Crystals of space group I4/mmm: shear modulus and density

Calculated shear modulus and density for 13 crystals of space group I4/mmm. Method: EAM. Code: LAMMPS 22 Jul 2025. Mean atomic mass here is a formula value, not an output of the runs.

| crystal | shear modulus (GPa) | density (g/cm³) | mean atomic mass (u) |
|---|---|---|---|
| Fe4Pt | 86 | 11.91 | 83.69 |
| Ag3Au5 | 34 | 16.20 | 163.56 |
| Cu2Pb | 22 | 10.37 | 111.43 |
| Al2Ni5Pt | 41 | 9.06 | 67.81 |
| Fe4Ni | 74 | 8.19 | 56.41 |
| Ni8W | 72 | 10.72 | 72.60 |
| Fe4Pd | 70 | 8.99 | 65.96 |
| TaNi3 | 87 | 12.50 | 89.26 |
| CoCu3 | 56 | 8.90 | 62.39 |
| TiTaMo10 | 112 | 10.35 | 99.03 |
| TiAu8 | 26 | 17.39 | 180.40 |
| Fe2CoCu | 41 | 8.31 | 58.54 |
| TaWMo10 | 121 | 11.58 | 110.36 |

The shear modulus of TaWMo10 is the highest here, 121 GPa. That of Cu2Pb is the lowest, 22 GPa. Mean atomic mass and shear modulus do not follow each other here in any clear way.